### The transverse speed of sound and volume per atom of crystals of space group F-43m

Using UPET 0.3.1 with PET-OMat-S, the transverse speed of sound and volume per atom were calculated for 15 crystals of space group F-43m, and the results are gathered in the table.

```
crystal   transverse speed of sound (km/s)  volume per atom (Å³)
Ga7InSb8                             2.235                  30.8
Co5CuTe8                             1.950                  21.6
LuInCuAu                             1.470                  19.1
Ni4GeS8                              2.131                  17.5
LuYFe4                               2.245                  15.4
AlAgRhRu                             2.284                  14.8
YNbFe4                               2.515                  14.5
GdMgCo4                              2.033                  14.5
Ti2CoSi                              2.855                  13.6
Li2CuGe                              2.985                  13.2
TiNi4Mo                              3.292                  12.4
TaCo4Mo                              3.183                  12.3
AlCo4Mo                              3.174                  11.8
CaTiCuH6                             3.031                  11.0
SiGe5N8                              5.343                   9.9
```

Of all entries, Ga7InSb8 shows the largest volume per atom, 30.8 Å³, and SiGe5N8 the smallest, 9.9 Å³. Looking down the table, the crystals with a higher transverse speed of sound mostly show a smaller volume per atom. Still, there are departures from the trend, such as TiNi4Mo and CaTiCuH6. Here TiNi4Mo has the higher transverse speed of sound, at 3.292 km/s against 3.031 km/s, while its volume per atom is larger, at 12.4 Å³ against 11.0 Å³. Ga7InSb8 and LuYFe4 have nearly the same transverse speed of sound (2.235 km/s and 2.245 km/s), yet their volume per atom values differ clearly, at 30.8 Å³ and 15.4 Å³.